For each of 10 point defects in crystals that contain carbon, the table gives the density of states near the Fermi level, change in volume per atom and distance to the site's neighbours as calculated with PBE in Quantum ESPRESSO.

| crystal | crystal structure | defect | DOS within 0.4 eV of the Fermi level (states/eV per atom) | change in volume (%) | mean distance to neighbours (Å) |
|---|---|---|---|---|---|
| Zr4MoC5 | R-3m | 20% Se | 0.46 | 12.36 | 2.8177 |
| WSiC2 | R3m | Cr-doped, cell of 28 atoms | 0.41 | −0.94 | 2.0114 |
| Ti2GeC | P6_3/mmc | 25% Al | 0.41 | 1.01 | 2.9849 |
| NbSiC2 | P3m1 | 5.56% N | 0.38 | −0.41 | 2.0251 |
| Hf3CN2 | P-3m1 | 16.7% Zr, +0.8% biaxial strain in the (0001) plane | 0.27 | 0.25 | 2.3074 |
| Sn5C3 | P-43m | Bi-doped, cell of 32 atoms | 0.26 | 0.63 | 2.7450 |
| Zr4C3N | R-3m | F-doped, cell of 32 atoms | 0.24 | 1.02 | 2.4760 |
| Hf2TiC3 | P-3m1 | B-doped, cell of 24 atoms | 0.19 | 0.85 | 2.3088 |
| ZrHf4C5 | R-3m | 20% B | 0.18 | 2.21 | 2.4306 |
| WC | WC type | O-doped, +0.5% biaxial strain in the (0001) plane, cell of 36 atoms | 0.11 | 0.04 | 2.2470 |

The change in volume per atom and the distance to the site's neighbours tend to move together in this set: crystals with a larger change in volume per atom usually have a larger distance to the site's neighbours. Against this trend, ZrHf4C5 with 20% B has a distance to the site's neighbours of 2.4306 Å, which is smaller than the 2.9849 Å of Ti2GeC with 25% Al, although its change in volume per atom of 2.21 % is larger than the 1.01 % of Ti2GeC with 25% Al.